# Calculated Young's modulus, Debye temperature, elastic constant C12 and Poisson's ratio for crystals of space group I-4 that contain oxygen

The table lists Young's modulus, Debye temperature, elastic constant C12 and Poisson's ratio for 10 crystals of space group I-4 that contain oxygen. All values were calculated with MACE-MPA-0 in MACE.

```
crystal	Young's modulus (GPa)	elastic Debye temperature (K)	C12 (GPa)	Poisson's ratio
SiGeSn2O8	134.9	432.17	203	0.3823
ScNbGe2O8	192.0	554.83	153	0.3355
Cu4SiGeO8	61.3	314.67	108	0.4075
AgPbBO4	39.1	204.51	84	0.4068
Cd4SiGeO8	43.9	232.22	78	0.4141
LiCdPO4	58.3	340.03	39	0.3243
Al4As3PO16	45.1	353.23	4	0.1697
AlSbO4	29.3	244.19	-7	0.2200
BAsO4	95.2	495.35	-15	0.1588
AlPO4	52.5	433.78	-28	0.1164
```

Crystals with a higher elastic constant C12 mostly have a higher Poisson's ratio as well. Compare SiGeSn2O8 with Cd4SiGeO8. SiGeSn2O8 has the higher elastic constant C12: 203 GPa against 78 GPa. Its Poisson's ratio is lower, though: 0.3823 against 0.4141. Consider the 4 crystals that contain germanium. On average their elastic constant C12 is 136 GPa. The remaining crystals average 13 GPa. The highest elastic constant C12 in the table belongs to SiGeSn2O8. The lowest belongs to AlPO4.